The following table gives minimum direct gap and effective hole mass for 17 crystals that contain yttrium. These are calculated values, obtained with GPAW at the GLLB-SC level. Relaxed structures from r2SCAN served as the starting point for these calculations. Mean atomic masses are taken from the formulae rather than from the calculations.

| crystal | mean atomic mass (u) | minimum direct gap (eV) | hole mass (mₑ) |
|---|---|---|---|
| YGaP2 (P-4m2) | 55.14 | 1.3 | 0.8 |
| YAgTeS (Pmm2) | 89.11 | 1.4 | 0.6 |
| YSc2N3 (C2/m) | 36.81 | 1.7 | 0.4 |
| YScInN3 (I4mm) | 48.45 | 2.3 | 0.6 |
| YScIn2N4 (Cm) | 52.44 | 2.4 | 0.7 |
| Y2Sc3Al3N8 (Cm) | 31.61 | 2.7 | 0.9 |
| YScInN3 (C2/m) | 48.45 | 3.0 | 0.7 |
| YTlS2 (R-3m) | 89.35 | 3.9 | 0.4 |
| Y2AlBN4 (Cm) | 33.95 | 4.1 | 1.9 |
| Y2Al3BN6 (Cm) | 29.47 | 4.2 | 1.2 |
| KYSn2O6 (Amm2) | 46.14 | 4.2 | 1.8 |
| YTaO4 (P-4m2) | 55.64 | 5.0 | 1.5 |
| Y3NbO7 (Cmmm) | 42.87 | 5.1 | 1.7 |
| Y2O3 (P2_1/m) | 45.16 | 5.9 | 1.5 |
| Y2TaNbO8 (P2) | 48.30 | 6.3 | 2.0 |
| Y2Ti2O7 (C2/m) | 35.05 | 6.4 | 2.1 |
| YAl3O6 (R3) | 26.58 | 8.6 | 1.3 |

A larger effective hole mass tends to go with a larger minimum direct gap, although not in every case. YGaP2 and YTlS2 are an exception: the effective hole mass of YGaP2 is larger (0.8 mₑ against 0.4 mₑ), but its minimum direct gap of 1.3 eV is smaller than that of YTlS2 (3.9 eV). The 7 crystals that contain oxygen have a mean effective hole mass of 1.7 mₑ, against 0.8 mₑ for the remainder.